### Overview of work function and mean nearest-neighbour distance in films with (100) faces that contain silver

For 10 films with (100) faces that contain silver, we calculated the work function and mean nearest-neighbour distance with PBE in VASP, and the results are collected below.

```json
[
  {"crystal": "CuAg2Sn(100)", "crystal structure": "Pmmn", "film": "7.1 Å", "work function (eV)": 4.41, "mean nearest-neighbour distance (Å)": 2.86},
  {"crystal": "Li2Ag5(100)", "crystal structure": "C2/m", "film": "9.6 Å", "work function (eV)": 3.79, "mean nearest-neighbour distance (Å)": 2.77},
  {"crystal": "Ag3Sn(100)", "crystal structure": "Pmmn", "film": "4.9 Å", "work function (eV)": 4.33, "mean nearest-neighbour distance (Å)": 2.97},
  {"crystal": "Zn2AgAu3(100)", "crystal structure": "–", "film": "14 Å, Zn at the surface", "work function (eV)": 4.39, "mean nearest-neighbour distance (Å)": 2.84},
  {"crystal": "Mg3Al3Ag2(100)", "crystal structure": "–", "film": "10 Å, Mg at the surface", "work function (eV)": 3.86, "mean nearest-neighbour distance (Å)": 2.79},
  {"crystal": "Ti5Al9Ag6(100)", "crystal structure": "–", "film": "10 Å, Ag at the surface", "work function (eV)": 4.09, "mean nearest-neighbour distance (Å)": 2.73},
  {"crystal": "Al2In3Ag5(100)", "crystal structure": "–", "film": "12 Å, Al at the surface", "work function (eV)": 4.43, "mean nearest-neighbour distance (Å)": 2.87},
  {"crystal": "Al3In3Ag2(100)", "crystal structure": "–", "film": "10 Å, In at the surface", "work function (eV)": 3.87, "mean nearest-neighbour distance (Å)": 2.83},
  {"crystal": "Al3Ag(100)", "crystal structure": "–", "film": "10 Å, Al at the surface", "work function (eV)": 4.05, "mean nearest-neighbour distance (Å)": 2.79},
  {"crystal": "KAg3Se2(100)", "crystal structure": "C2/m", "film": "15.1 Å", "work function (eV)": 4.07, "mean nearest-neighbour distance (Å)": 2.80}
]
```

The work function and the mean nearest-neighbour distance go roughly together in this table, in that a larger work function usually comes with a larger mean nearest-neighbour distance. This does not hold for Ti5Al9Ag6(100) and Al3In3Ag2(100). The work function of Ti5Al9Ag6(100) is larger (4.09 eV against 3.87 eV), but its mean nearest-neighbour distance of 2.73 Å is smaller than the 2.83 Å of Al3In3Ag2(100). The mean nearest-neighbour distance ranges from 2.73 Å for Ti5Al9Ag6(100) up to 2.97 Å for Ag3Sn(100).